# Computed values for point defects in crystals that contain titanium: substitution energy and density of states near the Fermi level

For 15 point defects in crystals that contain titanium, we collect here the substitution energy and density of states near the Fermi level as calculated with PBEsol using SIESTA 5.4.2.

```
crystal	crystal structure	defect	substitution energy (eV)	DOS within 0.4 eV of the Fermi level (states/eV per atom)
HfTiN2	P4/mmm	Bi-doped, cell of 32 atoms	8.84	0.360
TiMo3N4	P-6m2	Bi-doped, cell of 32 atoms	6.38	0.419
LiTiO2	R-3m	Zn-doped, cell of 28 atoms	2.98	0.352
Ti2Nb2CN3	I4/mmm	W-doped, cell of 32 atoms	1.85	0.439
Ti4AlGaC2	P-6m2	B-doped, cell of 32 atoms	1.54	0.408
ZrTiSi4	Amm2	Sb-doped, cell of 30 atoms	1.33	0.318
Ti3Al8Mo	Imm2	Cd-doped, cell of 24 atoms	0.77	0.574
TiAl3Cu	P3m1	Ag-doped, cell of 30 atoms	0.55	0.572
TiNiSi2	Pmmm	Hf-doped, cell of 32 atoms	0.37	0.501
ZrTi5	P-6m2	Ta-doped, cell of 24 atoms	0.27	1.218
TiAlCoAg	P4mm	Hf-doped, −3.6% biaxial strain in the (001) plane, cell of 32 atoms	0.21	0.740
Na2Ti2Sb2O	I4/mmm	Li-doped, cell of 35 atoms	-0.18	0.485
TiMoN	P3m1	O-doped, cell of 27 atoms	-0.19	0.455
ZrHfTiN3	P3m1	O-doped, cell of 24 atoms	-1.04	0.354
TiMoN2	P-3m1	O-doped, cell of 36 atoms	-1.45	0.309
```

Among these crystals, Bi-doped HfTiN2 has the highest substitution energy at 8.84 eV, while O-doped TiMoN2 has the lowest at -1.45 eV. The density of states near the Fermi level does not follow the substitution energy in any clear way across this set.

All defects considered here are neutral. Their energies are for atoms exchanged with the pure elements.